### Calculated maximum zone-centre phonon frequency without LO shift and volume per atom of crystals of space group R-3c that contain oxygen

The table below lists the maximum zone-centre phonon frequency without LO shift and volume per atom of 15 crystals of space group R-3c that contain oxygen, all calculated with MACE-MPA-0 in MACE.

```json
[
  {"crystal": "CdPbO3", "max. phonon at Γ, no LO shift (cm⁻¹)": 529.9, "volume per atom (Å³)": 15.002},
  {"crystal": "LaLuO3", "max. phonon at Γ, no LO shift (cm⁻¹)": 633.4, "volume per atom (Å³)": 14.754},
  {"crystal": "LaAuO3", "max. phonon at Γ, no LO shift (cm⁻¹)": 458.8, "volume per atom (Å³)": 14.093},
  {"crystal": "ScBiO3", "max. phonon at Γ, no LO shift (cm⁻¹)": 634.3, "volume per atom (Å³)": 13.548},
  {"crystal": "GaBiO3", "max. phonon at Γ, no LO shift (cm⁻¹)": 630.6, "volume per atom (Å³)": 12.068},
  {"crystal": "YFeO3", "max. phonon at Γ, no LO shift (cm⁻¹)": 582.2, "volume per atom (Å³)": 11.823},
  {"crystal": "YGaO3", "max. phonon at Γ, no LO shift (cm⁻¹)": 684.4, "volume per atom (Å³)": 11.375},
  {"crystal": "Mg4PdO6", "max. phonon at Γ, no LO shift (cm⁻¹)": 640.0, "volume per atom (Å³)": 11.132},
  {"crystal": "ScTiO3", "max. phonon at Γ, no LO shift (cm⁻¹)": 560.5, "volume per atom (Å³)": 10.947},
  {"crystal": "YAlO3", "max. phonon at Γ, no LO shift (cm⁻¹)": 748.3, "volume per atom (Å³)": 10.378},
  {"crystal": "ScBO3", "max. phonon at Γ, no LO shift (cm⁻¹)": 1177.6, "volume per atom (Å³)": 10.315},
  {"crystal": "LuAlO3", "max. phonon at Γ, no LO shift (cm⁻¹)": 754.5, "volume per atom (Å³)": 9.988},
  {"crystal": "ZnCO3", "max. phonon at Γ, no LO shift (cm⁻¹)": 1362.0, "volume per atom (Å³)": 9.872},
  {"crystal": "MgCO3", "max. phonon at Γ, no LO shift (cm⁻¹)": 1400.0, "volume per atom (Å³)": 9.663},
  {"crystal": "CrBO3", "max. phonon at Γ, no LO shift (cm⁻¹)": 1147.7, "volume per atom (Å³)": 9.008}
]
```

The maximum zone-centre phonon frequency without LO shift and the volume per atom tend to move in opposite directions: where the maximum zone-centre phonon frequency without LO shift is higher, the volume per atom is mostly smaller. This is not without exceptions. ScBiO3, whose maximum zone-centre phonon frequency without LO shift of 634.3 cm⁻¹ is higher than that of ScTiO3 (560.5 cm⁻¹), has a volume per atom of 13.548 Å³, which is larger than the 10.947 Å³ of ScTiO3. LaLuO3 and Mg4PdO6 have nearly the same maximum zone-centre phonon frequency without LO shift, 633.4 cm⁻¹ and 640.0 cm⁻¹, but clearly different values of the volume per atom, 14.754 Å³ and 11.132 Å³.